# Bulk modulus, density and volume per atom of crystals of two elements

We collect here the bulk modulus, density and volume per atom of 8 crystals of two elements. Each value was computed with PET-OMat-S using UPET.

| crystal | bulk modulus (GPa) | density (g/cm³) | volume per atom (Å³) |
|---|---|---|---|
| Ag2Pb3 (P-3m1) | 44.5 | 10.1 | 27.65 |
| Si7Sn (Pm) | 76.7 | 3.0 | 22.06 |
| Mg5Ag3 (Amm2) | 50.6 | 4.7 | 19.64 |
| TaNb3 (Fm-3m) | 172.2 | 10.4 | 18.29 |
| HgPd (P4/mmm) | 112.8 | 14.1 | 18.10 |
| Au7Pd (Fm-3m) | 140.2 | 17.5 | 17.57 |
| AlPt4 (I4/m) | 218.0 | 17.5 | 15.34 |
| PdRu (P4/mmm) | 222.8 | 11.9 | 14.43 |

At 222.8 GPa, the bulk modulus of PdRu is the highest in the set. At 44.5 GPa, that of Ag2Pb3 is the lowest. The data show a tendency for the volume per atom and the bulk modulus to move in opposite directions. A crystal with a larger volume per atom mostly has a lower bulk modulus. One exception concerns Si7Sn and Mg5Ag3. Of the two, Si7Sn has the larger volume per atom, at 22.06 Å³ compared with 19.64 Å³. Its bulk modulus of 76.7 GPa is nevertheless higher than the 50.6 GPa found for Mg5Ag3.